For 7 films with (11-20) faces, the mean nearest-neighbour distance and surface energy were calculated in UPET 0.3.1 with PET-OMat-S, and the table collects the results.

```
crystal          crystal structure   film  mean nearest-neighbour distance (Å)  surface energy (J/m²)
FeCo(11-20)                   R-3m  3.8 Å                                 2.36                  2.420
TaNbC2(11-20)                P-6m2  6.1 Å                                 2.12                  2.272
NiPtSi(11-20)                 P3m1  5.8 Å                                 2.32                  1.614
CrAuO2(11-20)                 R-3m  4.6 Å                                 1.97                  1.323
TiZnO3(11-20)                  R3c  7.7 Å                                 1.86                  0.950
Y2AlInN4(11-20)               P3m1  7.2 Å                                 2.04                  0.949
CdSnTe3(11-20)                 R3m  8.8 Å                                 2.87                 -0.012
```

The values showed no evident connection between surface energy and mean nearest-neighbour distance. For surface energy, the extremes were FeCo(11-20) at 2.420 J/m² and CdSnTe3(11-20) at -0.012 J/m².